Density and birefringence of crystals that contain oxygen from calculation

We calculate the density and birefringence of 13 crystals that contain oxygen with r2SCAN, using the unnamed code, and collect the results in the table below.

| crystal | structure | density (g/cm³) | birefringence, extraordinary less ordinary index |
|---|---|---|---|
| LaInO3 | R-3c | 7.12 | −0.1174 |
| AlAgO2 | P6_3/mmc | 6.29 | −0.0992 |
| PbZrO3 | P4mm | 7.86 | −0.0618 |
| SrAlGaGe2O8 | P3 | 3.93 | −0.0021 |
| Sr2TaAlO6 | Fm-3m | 6.74 | 0.0000 |
| In2O3 | Ia-3 | 7.04 | 0.0000 |
| HfO2 | fluorite | 10.80 | 0.0000 |
| BaSrZrPdO6 | F-43m | 6.43 | 0.0000 |
| GeO2 | Fd-3m | 2.80 | 0.0000 |
| CdGeO3 | R-3 | 6.83 | 0.0083 |
| ThO2 | I4_1/amd | 7.39 | 0.0580 |
| HfO2 | rutile | 9.27 | 0.1244 |
| TiO2 | P4_2/mnm | 4.25 | 0.2294 |

TiO2 has the highest birefringence in the table, 0.2294, and LaInO3 has the lowest, -0.1174. The density goes up and down with no clear dependence on the birefringence.